For 8 point defects in crystals that contain oxygen we calculated the maximum shift of a host atom, outward shift of the neighbours and maximum atomic spin moment with PBEsol in VASP. The values are set out in the following table.

```
crystal   crystal structure                                             defect  max. shift of a host atom (Å)  mean outward shift of neighbours (Å)  max. spin moment of an atom (μB)
LaYNb2O8                 C2  La-on-Nb antisite (site 2 of 2), cell of 24 atoms                            0.5                                 0.394                               0.4
HfO2               P4_2/mnm                       Hf vacancy, cell of 23 atoms                            0.2                                 0.166                               0.6
BeO                P4_2/mnm                       Be vacancy, cell of 31 atoms                            0.2                                 0.143                               0.3
HfSn3O8                Pmmm         Sn vacancy (site 3 of 3), cell of 23 atoms                            0.1                                 0.094                               0.5
MgCr2O4              spinel                Mg-on-Cr antisite, cell of 28 atoms                            0.1                                 0.078                               2.8
MnO               rock salt                        O vacancy, cell of 31 atoms                            0.1                                −0.086                               4.1
MgTiO3                  R-3                Ti-on-Mg antisite, cell of 40 atoms                            0.1                                −0.065                               0.7
Cr2NiO4              spinel                Cr-on-Ni antisite, cell of 28 atoms                            0.0                                −0.025                               2.9
```

Crystals whose outward shift of the neighbours is larger mostly show a smaller maximum atomic spin moment. Compare the La-on-Nb antisite in LaYNb2O8 with the Be vacancy in BeO: outward shift of the neighbours 0.394 Å against 0.143 Å, maximum atomic spin moment 0.4 μB against 0.3 μB. Here the larger outward shift of the neighbours comes with a larger maximum atomic spin moment, contrary to the tendency. Of the crystals listed, the O vacancy in MnO has the largest maximum atomic spin moment (4.1 μB) and the Be vacancy in BeO the smallest (0.3 μB).